## Poisson's ratio, mean nearest-neighbour distance and Young's modulus of crystals that contain aluminium

The table below lists the Poisson's ratio, mean nearest-neighbour distance and Young's modulus of 10 crystals that contain aluminium, which we calculate with SevenNet-0 in SevenNet.

| crystal | structure | Poisson's ratio | mean nearest-neighbour distance (Å) | Young's modulus (GPa) |
|---|---|---|---|---|
| TiAlCoCu | P4mm | 0.38 | 2.518 | 104.9 |
| Sc3AlN4 | Pm-3m | 0.26 | 2.211 | 307.3 |
| Al2B3Sb5 | Imm2 | 0.34 | 2.368 | 74.4 |
| Al2CuIr | P3m1 | 0.37 | 2.493 | 93.4 |
| ZnAl2O4 | spinel | 0.29 | 1.939 | 231.7 |
| BaHfAl2O6 | P4/mmm | 0.30 | 2.008 | 243.4 |
| Al2Pt | antifluorite | 0.40 | 2.576 | 77.6 |
| TiAl3 | Cu3Au type | 0.45 | 2.814 | 29.0 |
| AlGaIn2S6 | P-6m2 | 0.37 | 2.460 | 53.9 |
| AlP | zinc blende | 0.34 | 2.383 | 82.3 |

In most cases, a higher Poisson's ratio goes together with a lower Young's modulus. Compare TiAlCoCu with Al2B3Sb5: TiAlCoCu has the higher Poisson's ratio, 0.38 against 0.34, while its Young's modulus of 104.9 GPa is higher than the 74.4 GPa of Al2B3Sb5. At the top of the range for Young's modulus stands Sc3AlN4 with 307.3 GPa. At the bottom stands TiAl3 with 29.0 GPa.